Listed: lattice parameter a and formation energy of 7 crystals of space group R3m that contain boron. All values were calculated with PBE in GPAW 26.7.0.

| crystal | a (Å) | formation energy (eV/atom) |
|---|---|---|
| AlBN2 | 2.869 | -0.87 |
| NbVBC | 3.111 | -0.49 |
| LiBS2 | 3.376 | -0.53 |
| ZrNbSiB | 3.405 | -0.51 |
| LiBSe2 | 3.606 | -0.30 |
| LiBTe2 | 3.905 | 0.03 |
| GaBSb2 | 4.043 | 0.28 |

The lattice parameter a ranges from 2.869 Å for AlBN2 to 4.043 Å for GaBSb2. As a rule, the formation energy rises with the lattice parameter a in this table.

Against the tendency, the formation energy of LiBS2 is lower than that of NbVBC (-0.53 eV/atom against -0.49 eV/atom), although LiBS2 has the larger lattice parameter a (3.376 Å against 3.111 Å). The lattice parameter a rises step by step along LiBS2 3.376 Å, LiBSe2 3.606 Å, LiBTe2 3.905 Å, where only one element changes, down its group.